Computed density of states near the Fermi level and mean nearest-neighbour distance across films with (111) faces

All values below come from PBEsol calculations in VASP and give the density of states near the Fermi level and mean nearest-neighbour distance of 14 films with (111) faces.

```
crystal,crystal structure,film,DOS within 0.2 eV of the Fermi level (states/eV per atom),mean nearest-neighbour distance (Å)
TaCo3(111),Cu3Au type,4.1 Å,1.9,2.4198
Fe3Ni(111),Cu3Au type,10.0 Å,1.3,2.4562
Rh2Ir3(111),–,"11 Å, Rh at the surface",1.3,2.6681
InPt3(111),Cu3Au type,9.2 Å,0.9,2.7744
FePt3(111),Cu3Au type,6.7 Å,1.0,2.6794
Ni2Rh3(111),–,"11 Å, Ni at the surface",1.8,2.5493
Ni(111),fcc,12.0 Å,1.8,2.4336
Fe(111),bcc,8.9 Å,1.2,2.3424
Ru2P(111),antifluorite,6.3 Å,1.4,2.3518
Nb7Mo2(111),–,"8 Å, Mo at the surface",1.0,2.6292
HfAl3(111),Cu3Au type,16.4 Å,0.4,2.8252
Ti2V7(111),–,"8 Å, Ti at the surface",1.5,2.4844
Al3Ag(111),Cu3Au type,7.0 Å,0.4,2.8453
Cs2IrCl6(111),Fm-3m,17.5 Å,0.8,2.5977
```

The mean nearest-neighbour distance is largest for Al3Ag(111), at 2.8453 Å, and smallest for Fe(111), at 2.3424 Å. Sorting by mean nearest-neighbour distance roughly reverses the order by density of states near the Fermi level: the larger the mean nearest-neighbour distance, the lower the density of states near the Fermi level, on the whole. Compare Ni2Rh3(111) with Fe(111): the mean nearest-neighbour distance of Ni2Rh3(111) is larger at 2.5493 Å (against 2.3424 Å), but its density of states near the Fermi level of 1.8 states/eV per atom is higher than the 1.2 states/eV per atom of Fe(111).